### Crystals of four elements and their calculated density and volume per atom

The following table reports calculated values of the density and volume per atom for 9 crystals of four elements, obtained at the LDA level in VASP. Unlike the other entries, the mean atomic mass is taken from the formula rather than from the calculations.

| crystal | structure | mean atomic mass (u) | density (g/cm³) | volume per atom (Å³) |
|---|---|---|---|---|
| CsPbIBr2 | P4/mmm | 125.4 | 5.026 | 41.4 |
| TaWCN | Pmn2_1 | 97.7 | 15.607 | 10.4 |
| Ba3SrTa2O9 | P-3m1 | 67.0 | 7.432 | 15.0 |
| TiTaCN | R3m | 63.7 | 10.522 | 10.1 |
| Sr2ZnWO6 | Fm-3m | 52.0 | 7.121 | 12.1 |
| ReWMo2O12 | Imm2 | 47.1 | 5.819 | 13.4 |
| TaAlGe2O6 | Fm-3m | 44.9 | 6.794 | 11.0 |
| ZrCr2MoN4 | P-3m1 | 43.4 | 7.823 | 9.2 |
| AlSiGeO6 | P2 | 24.9 | 2.636 | 15.7 |

- ZrCr2MoN4 has the smallest volume per atom in the table, 9.2 Å³, whereas that of CsPbIBr2, 41.4 Å³, is the largest.
- Taken together, the entries show the density falling as the volume per atom grows in most cases, so that a larger volume per atom mostly goes with a lower density.
- One pair that goes against it is TaWCN and ZrCr2MoN4. Although TaWCN has the larger volume per atom, 10.4 Å³ compared with 9.2 Å³, its density of 15.607 g/cm³ is higher than the 7.823 g/cm³ of ZrCr2MoN4.
- The larger volume per atom of TaWCN is more than offset by the heavier atoms it contains, with a mean mass of 97.7 u compared with 43.4 u for ZrCr2MoN4, and this is why TaWCN is the denser of the two.
- Likewise, Ba3SrTa2O9 has a larger volume per atom than TaAlGe2O6, with 15.0 Å³ against 11.0 Å³, but its density of 7.432 g/cm³ is nonetheless higher than that of TaAlGe2O6, which is 6.794 g/cm³.
- The higher density of Ba3SrTa2O9 compared with TaAlGe2O6, despite its larger volume per atom, follows from its heavier atoms, whose mean mass is 67.0 u against 44.9 u.